Calculations with r2SCAN in the unnamed plane-wave code gave the mean nearest-neighbour distance and refractive index of the 6 crystals of four elements listed here. Unlike the other columns, the mean atomic mass was obtained from the formula alone.

| crystal | structure | mean nearest-neighbour distance (Å) | mean atomic mass (u) | long-wavelength refractive index |
|---|---|---|---|---|
| ZnSiAsP | I2_12_12_1 | 2.318 | 49.8 | 3.2 |
| Sc3AlInN5 | Cm | 2.169 | 34.7 | 2.8 |
| Zn3Be3Te4Se2 | P1 | 2.387 | 74.3 | 2.6 |
| ScAl2InN4 | P3m1 | 1.959 | 33.7 | 2.3 |
| Li2TaNbO6 | R-3 | 1.983 | 38.4 | 2.3 |
| MgZn4S3O2 | Imm2 | 2.090 | 41.4 | 2.2 |

Crystals with a larger mean nearest-neighbour distance mostly had a higher mean atomic mass as well. Against this tendency, the mean atomic mass of Sc3AlInN5 (34.7 u) was lower than that of Li2TaNbO6 (38.4 u), even though its mean nearest-neighbour distance was larger (2.169 Å against 1.983 Å). At 2.387 Å, Zn3Be3Te4Se2 showed the largest mean nearest-neighbour distance of the table. ScAl2InN4 showed the smallest mean nearest-neighbour distance, at 1.959 Å.